Calculated Drude plasma energy and lattice parameter c for crystals of space group P4mm that contain molybdenum

Calculated Drude plasma energy and lattice parameter c for 6 crystals of space group P4mm that contain molybdenum are tabulated here. Method: PBEsol, program: GPAW.

| crystal | Drude plasma energy (eV) | c (Å) |
|---|---|---|
| TiMoGe2 | 5.0 | 5.38 |
| TiAlWMo | 3.2 | 6.03 |
| TiTaMo2 | 6.6 | 6.47 |
| WMoSi3Ge | 2.5 | 7.92 |
| WMoSi2Ge2 | 2.5 | 8.01 |
| PtRhMo2 | 5.8 | 8.01 |

The mean Drude plasma energy is 2.7 eV among the 3 crystals that contain tungsten and 5.8 eV among the rest. In this set, the lattice parameter c does not follow the Drude plasma energy in any clear way.